**A table of basal-plane lattice thermal conductivity at 300 K, elastic constant C13, elastic constant C44 and formation energy for crystals of space group I-4m2**

Using UPET with PET-OMAD-S, the basal-plane lattice thermal conductivity at 300 K, elastic constant C13, elastic constant C44 and formation energy of 9 crystals of space group I-4m2 were calculated, and they are listed in the following table.

```
crystal,basal-plane lattice thermal conductivity at 300 K (W/(m K)),C13 (GPa),C44 (GPa),formation energy (eV/atom)
ScAl2N3,126.10,144.2,79.02,-1.493
KLiMgTe2,1.06,9.2,2.64,-1.016
Al2GaN3,129.20,147.4,154.81,-1.183
B3PN2,228.74,147.9,282.54,-0.630
Al2InAsP2,27.14,55.9,44.87,-0.393
Al3As2P,44.80,55.4,48.95,-0.473
Si4GeSn,31.57,55.2,45.79,0.080
AlB2AsP2,129.43,81.8,87.09,-0.182
MgHg2S3,1.54,51.5,23.75,-0.596
```

Among these crystals, the elastic constant C13 is highest for B3PN2 (147.9 GPa) and lowest for KLiMgTe2 (9.2 GPa). As a tendency, the elastic constant C13 increases with the elastic constant C44, so crystals with a higher elastic constant C44 mostly show a higher elastic constant C13. An exception is Al3As2P, whose elastic constant C44 of 48.95 GPa is higher than that of Al2InAsP2 (44.87 GPa), while its elastic constant C13, 55.4 GPa, is lower than that of Al2InAsP2, 55.9 GPa.